Calculated minimum optical phonon frequency and Young's modulus for crystals of space group P2_1/m

So what's in the table: 9 crystals of space group P2_1/m, with minimum optical phonon frequency and Young's modulus for each, worked out using SevenNet-l3i5 in SevenNet 0.13.0.

| crystal | min. optical phonon at Γ (cm⁻¹) | Young's modulus (GPa) |
|---|---|---|
| CoNiSiGe | 112.8 | 119.82 |
| Ni3Pd | 101.7 | 166.81 |
| HfTiGe2 | 90.7 | 126.33 |
| Nb2NiPtSi2 | 74.1 | 184.33 |
| VCo2PtSi2 | 67.4 | 162.88 |
| Hf2NiPtSi2 | 63.6 | 159.60 |
| BaCNClO | 50.0 | 35.39 |
| PdIrSi2 | 46.1 | 106.51 |
| TaNb3N4 | 43.8 | 263.06 |

Of all the crystals listed, CoNiSiGe comes out with the highest minimum optical phonon frequency, 112.8 cm⁻¹, while TaNb3N4 has the lowest, 43.8 cm⁻¹. Sorting by minimum optical phonon frequency doesn't put Young's modulus in any recognisable order here. The 4 crystals that contain nickel have a mean minimum optical phonon frequency of 88.0 cm⁻¹, the rest 59.6 cm⁻¹.